# Tellurium-doped crystals: maximum gap near the Fermi level and change in volume per atom

This table holds maximum gap near the Fermi level and change in volume per atom for 11 tellurium-doped crystals. The values come from LDA calculations in GPAW 26.7.0.

\begin{tabular}{lrrrr}
\hline
crystal & crystal structure & defect & max. gap near the Fermi level (eV) & change in volume (\%) \\
\hline
CdSe & zinc blende & Te-doped, cell of 32 atoms & 0.39 & 1.188 \\
CsKHI & P4mm & Te-doped, cell of 32 atoms & 2.83 & -0.156 \\
AlGa2AsP2 & P3m1 & Te-doped, cell of 24 atoms & 1.01 & 3.417 \\
Al3As2P & Imm2 & Te-doped, cell of 30 atoms & 1.31 & 1.893 \\
B3SbAs2 & Imm2 & Te-doped, cell of 30 atoms & 0.74 & 1.891 \\
Al2BiSb & R3m & Te-doped, cell of 28 atoms & 0.49 & 1.105 \\
Ga4As3P & Amm2 & Te-doped, −1.5\% biaxial strain in the (001) plane, cell of 32 atoms & 0.67 & 1.522 \\
Al4AsP3 & R3m & Te-doped, cell of 32 atoms & 1.10 & 1.007 \\
Li6VBr8 & Fm-3m & Te-doped, cell of 30 atoms & 0.97 & 3.170 \\
AlGaSbAs & P3m1 & Te-doped, −2\% biaxial strain in the (0001) plane, cell of 36 atoms & 0.40 & 0.662 \\
Mg3SeS2 & P-3m1 & Te-doped, cell of 24 atoms & 1.31 & 2.477 \\
\hline
\end{tabular}

The maximum gap near the Fermi level is largest for Te-doped CsKHI (2.83 eV) and smallest for Te-doped CdSe (0.39 eV). Knowing the maximum gap near the Fermi level of a crystal in this table says little about its change in volume per atom. The 3 crystals that contain antimony have a mean maximum gap near the Fermi level of 0.54 eV, the others one of 1.20 eV.